**Calculated formation energy, volume per atom and minimum direct gap of crystals that contain aluminium**

The table lists the formation energy, volume per atom and minimum direct gap of 18 crystals that contain aluminium, which I calculated with PBE in the unnamed code.

```
crystal              structure  formation energy (eV/atom)  volume per atom (Å³)  minimum direct gap (eV)
Al2B2AsP3                 Amm2                      -0.205                16.615                      0.4
Al6AsP5                     Cm                      -0.325                21.949                      0.7
Al5Sb2As2P                  Cm                      -0.359                25.364                      1.2
AlIn2BN4                   I-4                      -0.371                11.408                      1.4
AlGa5P6                     R3                      -0.458                20.872                      1.4
AlGa4P5                   Imm2                      -0.473                20.876                      1.8
Al2Ga2AsP3                Fmm2                      -0.500                21.521                      1.6
AlGaIn2Se6                  Cm                      -0.550                25.353                      0.9
YAlP2                     P3m1                      -0.745                25.883                      1.6
Y2Sc2AlIn3N8                P2                      -0.808                12.643                      1.1
LaTa2AlS8                   Cm                      -1.105                24.148                      1.0
GaAl3N4                  P-43m                      -1.122                10.931                      3.3
Sc3AlInN5                  R3m                      -1.230                11.194                      1.7
AlSbO3        cubic perovskite                      -1.816                10.624                      1.2
Al2O3                     R-3c                      -2.982                 8.761                      5.8
LuYAl2O6                P4/mmm                      -3.105                10.152                      3.6
La2ScAl3O9               P-3m1                      -3.107                10.639                      2.2
La2YAl3O9               P4/mmm                      -3.232                10.803                      3.5
```

As a tendency, the crystals whose minimum direct gap is larger have a lower formation energy. AlGa4P5 and AlSbO3 go against this. AlGa4P5 has the larger minimum direct gap of the two (1.8 eV against 1.2 eV), but its formation energy of -0.473 eV/atom is higher than the -1.816 eV/atom of AlSbO3. AlIn2BN4 and LaTa2AlS8 are a further exception: AlIn2BN4 has the larger minimum direct gap (1.4 eV against 1.0 eV), yet its formation energy is higher than that of LaTa2AlS8 (-0.371 eV/atom against -1.105 eV/atom). The mean formation energy is -2.848 eV/atom for the 5 crystals that contain oxygen and -0.635 eV/atom for the remaining ones.